The values of band gaps in this table are calculated, not measured. They come from LDA runs in Quantum ESPRESSO for 13 crystals that contain sodium. PBEsol was used for the preceding structure relaxation. Unlike the other columns, the mean atomic mass follows directly from the formula.

\begin{tabular}{lrrr}
\hline
crystal & structure & band gap (eV) & mean atomic mass (u) \\
\hline
NaLiSi4N6 & Cm & 4.5 & 19 \\
K2NaAlF6 & Fm-3m & 6.8 & 24 \\
Na4SrCaV8O24 & P422 & 2.8 & 27 \\
Na2GeO3 & Cmc2\_1 & 3.0 & 28 \\
NaCoO2 & R-3m & 0.9 & 28 \\
NaNbO3 & Amm2 & 2.0 & 33 \\
NaYGe2O6 & P4/mmm & 1.0 & 35 \\
NaMo2O4 & spinel & 0.0 & 40 \\
Na2TaNbO6 & R3 & 2.6 & 42 \\
NaSbO2 & P4mm & 1.1 & 44 \\
NaAgCl2 & P4/mmm & 1.0 & 50 \\
K2Na2I2O & I4/mmm & 1.3 & 56 \\
NaAsTeSe & P3m1 & 0.6 & 76 \\
\hline
\end{tabular}

Sorting by band gap roughly sorts by mean atomic mass in the opposite direction. The match is not exact. Na2TaNbO6 and NaCoO2 do not fit the tendency. The band gap is 2.6 eV for Na2TaNbO6 and 0.9 eV for NaCoO2. The mean atomic mass is 42 u for Na2TaNbO6 and 28 u for NaCoO2, so the mean atomic mass of Na2TaNbO6 is higher. The band gap is largest for K2NaAlF6, with 6.8 eV. It is smallest for NaMo2O4, with 0.0 eV.